This table covers 16 crystals of space group R3m. Their minimum direct gaps were calculated with r2SCAN using VASP 6.6.1. The geometries used here come from an earlier relaxation with LDA. Unlike the other columns, the mean atomic mass requires no calculation beyond the formula.

```
crystal      minimum direct gap (eV)  mean atomic mass (u)
ZnHgSe2                         0.34                   106
MgHgSe2                         0.72                    96
ZnHgS2                          0.91                    83
Y2Ni2SiTe                       0.92                    75
CaPt3PbO8                       0.94                    74
MgZn4PbS6                       1.47                    57
Si7Ge                           1.72                    34
Al2Ga3As2P3                     1.77                    51
TiSi4C5                         1.80                    22
MgZnO2                          2.04                    30
MgZn4CdS6                       2.36                    49
Si4GeC5                         3.10                    25
MgGaInO4                        3.13                    39
CaSnO3                          3.66                    41
Pb3AsPO8                        3.79                    66
ScZnAlO4                        3.93                    29
```

The minimum direct gap and the mean atomic mass mostly move in opposite directions in this table. Pb3AsPO8 runs against this tendency: its minimum direct gap of 3.79 eV is larger than that of Si7Ge (1.72 eV), yet its mean atomic mass, 66 u, is higher than the 34 u of Si7Ge.